The table gives calculated density and mean nearest-neighbour distance for 15 crystals with the bcc structure. The calculations were done in the chgnet package at the CHGNet 0.3.0 level.

```
crystal  density (g/cm³)  mean nearest-neighbour distance (Å)
Pt                 20.23                               2.7501
W                  18.89                               2.7586
Au                 17.99                               2.8692
Ru                 11.75                               2.6471
Bi                 10.76                               3.4732
Fe                  8.04                               2.4657
Cr                  7.40                               2.4750
Sb                  7.37                               3.2906
Sn                  7.09                               3.3051
Zr                  6.59                               3.1016
La                  6.15                               3.6520
Ti                  4.55                               2.8320
Sr                  2.69                               4.1242
Na                  1.02                               3.6464
K                   0.90                               4.5354
```

The largest mean nearest-neighbour distance we found belongs to K, at 4.5354 Å. The smallest belongs to Fe, at 2.4657 Å. When we compare the density with the mean nearest-neighbour distance, we see that a higher density usually comes with a smaller mean nearest-neighbour distance. This does not hold for Bi and Ti, though: the density of Bi is higher (10.76 g/cm³ compared with 4.55 g/cm³), yet its mean nearest-neighbour distance is larger than that of Ti (3.4732 Å compared with 2.8320 Å).